Below are 10 films with (11-20) faces. Their band gap, ionisation energy and electron affinity were calculated with LDA. The program was CP2K 2026.2. Before these calculations, all structures were relaxed with PBEsol.

| crystal | crystal structure | film | band gap (eV) | ionisation energy (eV) | electron affinity (eV) |
|---|---|---|---|---|---|
| KBrF6(11-20) | R-3 | 3.8 Å | 3.78 | 8.913 | 5.131 |
| AlGaAsN(11-20) | P3m1 | 3.5 Å | 2.13 | 5.428 | 3.301 |
| MgZnO2(11-20) | P3m1 | 8.2 Å | 2.01 | 6.014 | 4.001 |
| Al3In2As5(11-20) | R3m | 4.1 Å | 1.73 | 5.515 | 3.785 |
| AlGa2SbAs2(11-20) | P3m1 | 4.1 Å | 1.51 | 5.315 | 3.807 |
| In3AsP2(11-20) | P3m1 | 8.4 Å | 1.06 | 5.247 | 4.192 |
| GaInSb2(11-20) | R3m | 4.5 Å | 0.99 | 4.982 | 3.988 |
| AlInAsP(11-20) | R3m | 10.2 Å | 0.88 | 5.356 | 4.480 |
| NaSnN(11-20) | P6_3mc | 10.0 Å | 0.71 | 3.627 | 2.914 |
| InBP2(11-20) | R3m | 7.3 Å | 0.55 | 5.213 | 4.662 |

The band gap ranges from 0.55 eV for InBP2(11-20) to 3.78 eV for KBrF6(11-20). Crystals with a higher ionisation energy mostly have a larger band gap as well. An exception is AlInAsP(11-20). Its ionisation energy of 5.356 eV is higher than the 5.247 eV of In3AsP2(11-20). Its band gap of 0.88 eV is smaller than the 1.06 eV of In3AsP2(11-20).